**On the outward shift of the neighbours and maximum shift of a host atom of point defects in crystals that contain sulfur**

The table below lists the outward shift of the neighbours and maximum shift of a host atom of 13 point defects in crystals that contain sulfur, which I calculated with SevenNet-l3i5 in SevenNet.

```
crystal     crystal structure                                                                                      defect  mean outward shift of neighbours (Å)  max. shift of a host atom (Å)
Zn3Cd3TeS5               P3m1                                                   S vacancy (site 1 of 5), cell of 35 atoms                                 0.111                            0.8
ZnHgS2                    R3m                                         S vacancy (next to 3 Hg and 1 Zn), cell of 27 atoms                                -0.359                            0.7
Zn5Se2S3                  R3m                                                   S vacancy (site 3 of 3), cell of 29 atoms                                -0.250                            0.7
Mg4TeSeS2                P3m1                                                                Te vacancy, cell of 31 atoms                                 0.116                            0.4
TaS2                        –                                                   S-on-Ta antisite, sheet, cell of 36 atoms                                 0.232                            0.3
KBiS2                    R-3m                                                                Bi vacancy, cell of 27 atoms                                 0.239                            0.3
Cd6SeS5                    Cm                                                  Cd vacancy (site 3 of 6), cell of 35 atoms                                -0.099                            0.3
Li3PS4                  I-42m                                                  Li vacancy (site 2 of 2), cell of 31 atoms                                -0.164                            0.2
PbS                 rock salt                                                          S-on-Pb antisite, cell of 32 atoms                                 0.052                            0.2
PtS                  P4_2/mmc                         Pt vacancy, −1% biaxial strain in the (001) plane, cell of 31 atoms                                -0.070                            0.2
MgZn2S3                  P3m1                                                                Mg vacancy, cell of 23 atoms                                -0.142                            0.2
Li2CuS2                 P-4m2  Cu-on-Li antisite (site 1 of 2), −1.5% biaxial strain in the (001) plane, cell of 30 atoms                                -0.124                            0.1
CsCu4S3                P4/mmm                                                                Cs vacancy, cell of 31 atoms                                -0.014                            0.1
```

In this set, the outward shift of the neighbours and the maximum shift of a host atom appear to vary independently of each other. The outward shift of the neighbours ranges from -0.359 Å for the S vacancy in ZnHgS2 up to 0.239 Å for the Bi vacancy in KBiS2.